We used the unnamed code with BLYP to calculate the volume per atom and density of 15 elemental crystals. The table shows the values.

```
crystal  structure  volume per atom (Å³)  density (g/cm³)
Na             bcc                  37.3             1.02
Bi           Pm-3n                  35.3             9.82
Pb          P6/mmm                  35.1             9.79
Sb          P6/mmm                  30.5             6.63
Hf             fcc                  23.2            12.79
As           Pm-3m                  22.3             5.59
Ta             hcp                  19.4            15.53
Re           Pm-3m                  17.9            17.25
Pt          P6/mmm                  17.1            19.00
Pt        P6_3/mmc                  16.7            19.38
Re          P6/mmm                  15.8            19.56
Ir          P6/mmm                  15.8            20.25
Cr           Pm-3m                  13.3             6.51
Cu          P6/mmm                  12.9             8.15
Be             fcc                   7.9             1.90
```

At 37.3 Å³, the volume per atom of Na is the largest in the set. The volume per atom of Be is the smallest, at 7.9 Å³. In this set, the volume per atom does not follow the density in any clear way. The density follows from the mean atomic mass and the volume per atom. Dividing the mass in u by the volume in Å³ and multiplying by 1.6605 gives the density in g/cm³. The density of Sb (6.63 g/cm³) is close to that of Cr (6.51 g/cm³). The volume per atom, however, is 30.5 Å³ for Sb and 13.3 Å³ for Cr.